This table gives calculated bulk modulus, density, Young's modulus and lattice parameter a of 7 crystals of space group P-6m2 that contain selenium. The calculations were done with LDA in CP2K.

```
crystal,bulk modulus (GPa),density (g/cm³),Young's modulus (GPa),a (Å)
InSe,29.3,5.7,39.32,3.984
GaSe,31.5,5.2,47.33,3.728
Ga2SeS,35.1,4.7,51.80,3.637
Al2SeS,33.9,3.1,49.44,3.605
Mo2Te3Se,46.8,7.7,82.49,3.450
MoTeSe,49.2,7.6,86.35,3.388
CrMoSe4,51.4,6.8,87.38,3.207
```

A larger lattice parameter a tends to come with a lower Young's modulus. Ga2SeS and Al2SeS go against this. Ga2SeS has the larger lattice parameter a (3.637 Å against 3.605 Å), yet its Young's modulus, 51.80 GPa, is higher than that of Al2SeS, 49.44 GPa.